# Crystals that contain cobalt: degree of spin polarisation near the Fermi level and net spin moment per atom

Given below are degree of spin polarisation near the Fermi level and net spin moment per atom of 12 crystals that contain cobalt, as calculated with vdW-DF2 using SIESTA 5.4.2. A separate PBEsol relaxation preceded these calculations. The mean atomic mass is not a calculated result. It follows from the formula.

```
crystal,degree of spin polarisation (%),net moment per atom (μB),mean atomic mass (u)
Co3Sn2S2 (R-3m),54.9,0.1,68.33
Co3Cu3Sn2 (Amm2),40.5,0.3,75.61
Co3Cu3Sb2 (Amm2),39.0,0.3,76.37
CoNiRu (P2_1/m),16.1,0.5,72.90
CoNiPd (P3m1),73.5,0.9,74.68
ZnFeCo2Ni4 (Pmm2),57.4,1.0,59.23
CoRh (NiAs type),31.8,1.2,80.92
Co3Ag (P-6m2),67.9,1.2,71.17
Co5Cu (P-62m),60.7,1.3,59.70
Co4Ni (C2/m),74.3,1.4,58.89
MnFe2Co5Pt2 (P4mm),20.8,1.7,85.15
Fe3CoNiPt (Pm),51.2,1.8,80.04
```

A higher degree of spin polarisation near the Fermi level mostly goes with a lower mean atomic mass here. The trend is not followed by Fe3CoNiPt and CoNiRu. The degree of spin polarisation near the Fermi level of Fe3CoNiPt is higher (51.2 %, against 16.1 % for CoNiRu), while the mean atomic mass of Fe3CoNiPt, at 80.04 u, is higher than the 72.90 u of CoNiRu. Co4Ni has the highest degree of spin polarisation near the Fermi level in the table, at 74.3 %. CoNiRu has the lowest, at 16.1 %. CoNiPd and Co4Ni have nearly the same degree of spin polarisation near the Fermi level (73.5 % and 74.3 %), but their mean atomic mass differs clearly: 74.68 u against 58.89 u.